The 8 crystals of three elements in the following table were each treated with PET-OMat-S in UPET 0.3.1, and the table shows the calculated maximum zone-centre phonon frequency without LO shift, mean nearest-neighbour distance, Young's modulus and bulk modulus.

```
crystal            max. phonon at Γ, no LO shift (cm⁻¹)  mean nearest-neighbour distance (Å)  Young's modulus (GPa)  bulk modulus (GPa)
Mn3ZnTe4 (P-43m)                                 185.70                                2.719                     37                40.5
HfNbSi2 (Pmmm)                                   370.95                                2.661                    155               142.3
Cu3AuSn4 (C2/m)                                  210.73                                2.642                     81                76.2
Al3InCu2 (Fmm2)                                  272.95                                2.594                     59                82.6
NaCuS (P4/nmm)                                   260.59                                2.588                     66                49.8
Ni3Cu7Ag2 (P-4m2)                                246.24                                2.559                    128               145.6
Nb2VSi6 (C222)                                   415.65                                2.540                    297               171.1
Ni2IrSi6 (Immm)                                  385.36                                2.363                    109               163.1
```

The bulk modulus and the mean nearest-neighbour distance broadly move in opposite directions. A crystal with a higher bulk modulus will usually have a smaller mean nearest-neighbour distance, though not always. Compare HfNbSi2 with NaCuS: HfNbSi2 has the higher bulk modulus (142.3 GPa against 49.8 GPa) but the larger mean nearest-neighbour distance (2.661 Å against 2.588 Å).